# Density, volume per atom and minimum optical phonon frequency across crystals that contain hydrogen

For this table we took 18 crystals that contain hydrogen and ran rVV10 calculations in the unnamed code to get their density, volume per atom and minimum optical phonon frequency. Unlike the other columns, the mean atomic mass needed no calculation, since the formula fixed it.

\begin{tabular}{lrrrr}
\hline
crystal & density (g/cm³) & volume per atom (Å³) & mean atomic mass (u) & min. optical phonon at Γ (cm⁻¹) \\
\hline
Au5HCl4 (I4/mmm) & 7.69 & 24.345 & 112.77 & -525.91 \\
AlSiPbH (P3m1) & 5.58 & 19.586 & 65.82 & -53.28 \\
HC5SIO (P2\_1/c) & 2.74 & 15.902 & 26.22 & 11.95 \\
SiHCl2 (P2\_1/c) & 1.86 & 22.301 & 25.00 & 35.99 \\
CoCuH4O4 (P-1) & 3.82 & 8.289 & 19.05 & -92.94 \\
NiCuH4O4 (P-1) & 3.89 & 8.123 & 19.03 & -116.22 \\
H2SeC4N (P2\_1/c) & 2.42 & 12.266 & 17.88 & 33.78 \\
SiH22C16Br6N2F2 (P-1) & 2.26 & 11.812 & 16.08 & 23.18 \\
CdH6C2 (P2\_1/c) & 2.55 & 10.312 & 15.83 & 26.05 \\
RbKAl2H8 (Cmmm) & 2.13 & 12.133 & 15.55 & -87.24 \\
H7C14IN2 (P-1) & 2.06 & 11.095 & 13.76 & 42.10 \\
PH2C8OF3 (P-1) & 1.90 & 11.779 & 13.47 & 34.33 \\
TeH8C13 (P2/c) & 1.95 & 11.315 & 13.26 & 14.54 \\
CuH12C4N20F2 (P4nc) & 2.07 & 9.072 & 11.33 & 46.30 \\
H11C23S2O2F5 (P-1) & 1.76 & 10.506 & 11.13 & 35.04 \\
H8SeC13 (P2/c) & 1.73 & 10.629 & 11.05 & 17.04 \\
HC2 (P2\_1/c) & 1.46 & 9.464 & 8.34 & 38.81 \\
H9C11O (P-1) & 1.38 & 9.001 & 7.49 & 39.66 \\
\hline
\end{tabular}

CuH12C4N20F2 stood out with the highest minimum optical phonon frequency of the set, 46.30 cm⁻¹, and Au5HCl4 with the lowest minimum optical phonon frequency, −525.91 cm⁻¹. Crystals whose minimum optical phonon frequency was higher usually had a density that was lower, with some exceptions.

Take CuH12C4N20F2 and H8SeC13. CuH12C4N20F2 had a higher minimum optical phonon frequency (46.30 cm⁻¹ vs. 17.04 cm⁻¹) but a higher density (2.07 g/cm³ vs. 1.73 g/cm³), which went against the trend. Likewise, when we put H2SeC4N next to TeH8C13, H2SeC4N had the higher minimum optical phonon frequency at 33.78 cm⁻¹ compared with 14.54 cm⁻¹, but for density it was the other way round from what the trend suggested, with 2.42 g/cm³ for H2SeC4N being higher than 1.95 g/cm³ for TeH8C13. When we split the table, the 12 crystals that contain carbon averaged a minimum optical phonon frequency of 30.23 cm⁻¹ and the rest one of −139.93 cm⁻¹. In the table we put up, a negative frequency stood for an imaginary one, and that meant the structure was not stable in this form.